For 13 crystals of space group P4/mmm, volume per atom and Debye temperature were calculated with PBE in GPAW 26.7.0, and the table gives the results.

```
crystal    volume per atom (Å³)  elastic Debye temperature (K)
NiCu                      11.39                            393
ZnNi                      12.05                            394
FeSi2                     12.63                            704
TaCo2Rh                   13.04                            464
ZrTiPb2O6                 13.59                            452
NbCoRu2                   13.86                            469
PdIr                      14.77                            356
PdPt                      15.40                            253
TiTaW2                    16.61                            276
HfAl                      18.93                            327
Ca2SeS                    24.98                            376
Sn2TeS                    29.16                            236
BaSrCl4                   31.25                            205
```

Crystals with a higher Debye temperature mostly have a smaller volume per atom. An exception is NbCoRu2. Its Debye temperature, 469 K, is higher than that of NiCu, 393 K, but its volume per atom, 13.86 Å³, is larger than the 11.39 Å³ of NiCu. BaSrCl4 has the largest volume per atom in the table, 31.25 Å³. The smallest belongs to NiCu, with 11.39 Å³.